We calculated the maximum atomic spin moments of 12 crystals that contain barium with r2SCAN, using VASP 6.6.1. The results are shown in the table below. The crystal structures used here were relaxed beforehand with a different method, PBE+U. The mean atomic mass is given for reference. It follows from the formula and is not something the calculations produce.

| crystal | max. spin moment of an atom (μB) | mean atomic mass (u) |
|---|---|---|
| BaCrOF4 (Fdd2) | 2.08 | 40.2 |
| BaMn3O7 (Pmmn) | 2.77 | 37.6 |
| Ba2HfMnO6 (P4/mmm) | 3.12 | 60.4 |
| BaV2B2O7 (Cmcm) | 1.77 | 31.1 |
| Ba4CrRe2O12 (R-3m) | 2.70 | 61.4 |
| Ba4Ni6SO16 (Fmm2) | 1.81 | 44.1 |
| Ba3SrV4O12 (Pmmm) | 1.13 | 44.8 |
| Ba5V3Fe2O14 (P-3m1) | 3.85 | 49.0 |
| BaCrB3O7 (Cmme) | 2.89 | 27.8 |
| Ba3VF10 (Cmcm) | 1.03 | 46.6 |
| Ba2AlNiF9 (P2_1) | 1.75 | 40.9 |
| BaMnC2O6 (R-3c) | 4.59 | 31.2 |

Sorting the crystals by maximum atomic spin moment does not bring any order into the mean atomic mass. In this table, the two properties are not clearly related.